We calculate the mean nearest-neighbour distance and formation energy of 14 crystals of space group Amm2 with PET-OMAD-S, using UPET, and collect the results in the table below.

\begin{tabular}{lrr}
\hline
crystal & mean nearest-neighbour distance (Å) & formation energy (eV/atom) \\
\hline
Ta3W3B2P2 & 2.328 & -0.49 \\
Sr2Cd5Pt5 & 2.814 & -0.47 \\
Nb3Ag2TeS6 & 2.468 & -0.91 \\
CsBC7 & 1.635 & -0.12 \\
BaNaCa5LiN2 & 2.660 & -0.46 \\
Ta2AsP & 2.530 & -0.69 \\
ZrHf4NbC2N4 & 2.239 & -1.56 \\
La2Al4Cu3Ag3 & 2.682 & -0.33 \\
Zr3Zn4W3 & 2.512 & 0.10 \\
In2Cu3Sb & 2.644 & 0.14 \\
GaIn3AsP3 & 2.464 & -0.23 \\
Au2PbSbP & 2.493 & 0.07 \\
Ti3Zn4W3 & 2.458 & 0.10 \\
TaNbV4N6 & 2.068 & -1.28 \\
\hline
\end{tabular}

In this table the mean nearest-neighbour distance and the formation energy show no clear relation. Nb3Ag2TeS6 and Au2PbSbP have nearly the same mean nearest-neighbour distance (2.468 Å and 2.493 Å), but clearly different values of the formation energy (-0.91 eV/atom and 0.07 eV/atom). Among the crystals, Sr2Cd5Pt5 reaches the largest mean nearest-neighbour distance with 2.814 Å, while CsBC7 shows the smallest mean nearest-neighbour distance with 1.635 Å.